Below you find the effective hole mass and volume per atom of 9 crystals of four elements. None of these values were measured. They were calculated with r2SCAN in the unnamed plane-wave code.

| crystal | structure | hole mass (mₑ) | volume per atom (Å³) |
|---|---|---|---|
| HfTiGe2O8 | Immm | 1.744 | 10.4 |
| BaZr2PbO6 | I-42m | 1.219 | 14.5 |
| LaLuAl2O6 | R32 | 0.970 | 10.4 |
| HfTiNi2Sn2 | Pmn2_1 | 0.681 | 18.0 |
| YSc4GaN6 | C2 | 0.414 | 11.7 |
| Al2GaIn3P6 | P1 | 0.265 | 22.9 |
| YInAsN | P3m1 | 0.235 | 22.8 |
| Ca6BiSbN2 | Fm-3m | 0.187 | 23.0 |
| GaIn2AsP2 | Cm | 0.144 | 24.7 |

The effective hole mass is largest for HfTiGe2O8. Its value is 1.744 mₑ. The effective hole mass is smallest for GaIn2AsP2. Its value is 0.144 mₑ. There is a tendency in the table. Crystals with a larger effective hole mass generally show a smaller volume per atom. It holds for most crystals, but not necessarily for all. Be careful with this trend. For BaZr2PbO6, the effective hole mass is 1.219 mₑ and the volume per atom is 14.5 Å³. For LaLuAl2O6, the effective hole mass is 0.970 mₑ and the volume per atom is 10.4 Å³. Here the larger effective hole mass comes with a volume per atom that is larger.